Bulk modulus, Young's modulus, formation energy and Poisson's ratio, calculated with PBEsol in GPAW, for 11 crystals that contain magnesium. Values are below.

| crystal | structure | bulk modulus (GPa) | Young's modulus (GPa) | formation energy (eV/atom) | Poisson's ratio |
|---|---|---|---|---|---|
| MgSiAs2 | I-42d | 62.7 | 71 | -0.285 | 0.3121 |
| CaMgSi | P4/nmm | 51.2 | 89 | -0.432 | 0.2093 |
| Li4Mg4Bi3As | P-43m | 37.3 | 62 | -0.494 | 0.2211 |
| MgGa2Se4 | I-42m | 39.0 | 47 | -0.749 | 0.2981 |
| MgZnCdSe3 | P3m1 | 54.0 | 49 | -0.796 | 0.3500 |
| MgZnSe2 | R3m | 54.8 | 53 | -0.922 | 0.3395 |
| Mg3Zn3Se2S4 | P3m1 | 63.0 | 59 | -1.061 | 0.3432 |
| MgSe | zinc blende | 48.0 | 41 | -1.214 | 0.3581 |
| Mg2ScCuS4 | I-42m | 66.8 | 45 | -1.283 | 0.3888 |
| Ca2MgS3 | P-3m1 | 66.7 | 105 | -1.955 | 0.2372 |
| MgSiO3 | R3c | 241.8 | 373 | -2.691 | 0.2426 |

Poisson's ratio runs from 0.2093 for CaMgSi up to 0.3888 for Mg2ScCuS4. Trend: higher Poisson's ratio, lower Young's modulus. It holds for most rows, not all. One case that does not fit: Mg3Zn3Se2S4 against MgGa2Se4. The Poisson's ratio of Mg3Zn3Se2S4 is higher (0.3432 against 0.2981). Its Young's modulus is higher (59 GPa against 47 GPa). Average Poisson's ratio: 0.3378 over the 5 crystals that contain selenium, 0.2685 over all others.